Calculated formation energy, maximum zone-centre phonon frequency without LO shift and mean nearest-neighbour distance of crystals that contain silicon

The table below lists the formation energy, maximum zone-centre phonon frequency without LO shift and mean nearest-neighbour distance of 10 crystals that contain silicon, all calculated with LDA in the unnamed code.

\begin{tabular}{lrrr}
\hline
crystal & formation energy (eV/atom) & max. phonon at Γ, no LO shift (cm⁻¹) & mean nearest-neighbour distance (Å) \\
\hline
ZrSiGe4Sn2 (Pm) & 0.21 & 345 & 2.512 \\
Si2Ge3Sn (P3m1) & 0.07 & 394 & 2.412 \\
PdPtSi2 (Pmc2\_1) & -0.69 & 401 & 2.406 \\
Si2Ge3C (I-4m2) & 0.39 & 548 & 2.215 \\
Si4GeC3 (P-43m) & 0.19 & 662 & 1.977 \\
TaSiC2 (P6\_3mc) & 0.11 & 725 & 1.943 \\
WSiGe2O8 (C2/m) & -2.24 & 814 & 1.835 \\
TiSiC2 (P3m1) & -0.12 & 837 & 1.918 \\
HfSiGe2O8 (Cmm2) & -2.63 & 879 & 1.836 \\
Si2N2O (Cmc2\_1) & -1.97 & 1077 & 1.657 \\
\hline
\end{tabular}

On the whole, the maximum zone-centre phonon frequency without LO shift and the mean nearest-neighbour distance run against each other: where the maximum zone-centre phonon frequency without LO shift is higher, the mean nearest-neighbour distance tends to be smaller. An exception to this trend shows up with TiSiC2 and WSiGe2O8. Although TiSiC2 has the higher maximum zone-centre phonon frequency without LO shift of the two (837 cm⁻¹ against 814 cm⁻¹), its mean nearest-neighbour distance is larger, at 1.918 Å against 1.835 Å. The largest mean nearest-neighbour distance belongs to ZrSiGe4Sn2 and the smallest mean nearest-neighbour distance to Si2N2O, with 2.512 Å and 1.657 Å respectively.

The calculations cover every crystal listed, but they don't show whether each one can be made, and some exist only on paper so far.